Young's modulus, Debye temperature and elastic constant C13 of crystals that contain cadmium

I calculated the Young's modulus, Debye temperature and elastic constant C13 of 10 crystals that contain cadmium with Stillinger-Weber in LAMMPS 22 Jul 2025, and the table below lists the results. Not all of these crystals are known to be makeable. Calculations like these cannot settle that, and some exist only on paper.

| crystal | structure | Young's modulus (GPa) | elastic Debye temperature (K) | C13 (GPa) |
|---|---|---|---|---|
| Cd5HgTe6 | P3m1 | 49 | 179 | 27.61 |
| Cd3Hg3Te5Se | P3m1 | 48 | 168 | 29.75 |
| Cd2Hg3Te2Se3 | R3m | 51 | 175 | 32.16 |
| HgCdSe2 | R3m | 64 | 205 | 33.36 |
| CdHgTeS | P3m1 | 55 | 190 | 34.75 |
| Cd3Hg3TeS5 | P3m1 | 72 | 232 | 39.99 |
| Zn3Cd5SeS7 | R3m | 99 | 333 | 42.35 |
| Zn2Cd3SeS4 | R3m | 96 | 324 | 42.76 |
| Zn3CdSeS3 | R3m | 97 | 338 | 53.50 |
| Zn3CdTeS3 | P3m1 | 101 | 332 | 57.59 |

As a rough rule, a higher Young's modulus comes with a higher Debye temperature in these crystals. I note Zn3CdTeS3 as an exception. Against Zn3CdSeS3, it has the higher Young's modulus (101 GPa against 97 GPa), while its Debye temperature is lower (332 K against 338 K).